Calculated band gaps for crystals that contain zirconium

The values in this table were calculated, not taken from elsewhere: band gaps for 8 crystals that contain zirconium, from PBE0 runs in VASP 6.6.1. The crystal structures had been relaxed with PBE before these calculations. Unlike the other columns, the mean atomic mass came from the formula alone.

```
crystal                    mean atomic mass (u)  band gap (eV)
ZrHf2GeO8 (C222)                             54            6.2
BaZrO3 (cubic perovskite)                    55            5.4
Sr2ZrTiO6 (I4/m)                             41            4.8
NaZr2BiO6 (C2/m)                             51            5.1
Zr2HfSiO8 (Cmm2)                             43            4.9
ZrTiO4 (I-4m2)                               34            4.4
Ba2ZrSnO6 (Fm-3m)                            58            6.1
ZrHf2TiO8 (C222)                             52            5.3
```

- In terms of band gap, ZrHf2GeO8 was at the top with 6.2 eV and ZrTiO4 at the bottom with 4.4 eV.
- Crystals with a larger band gap mostly had a higher mean atomic mass as well.
- This did not hold for ZrHf2GeO8 compared with BaZrO3. With a larger band gap of 6.2 eV against 5.4 eV, ZrHf2GeO8 still had a lower mean atomic mass, 54 u against 55 u.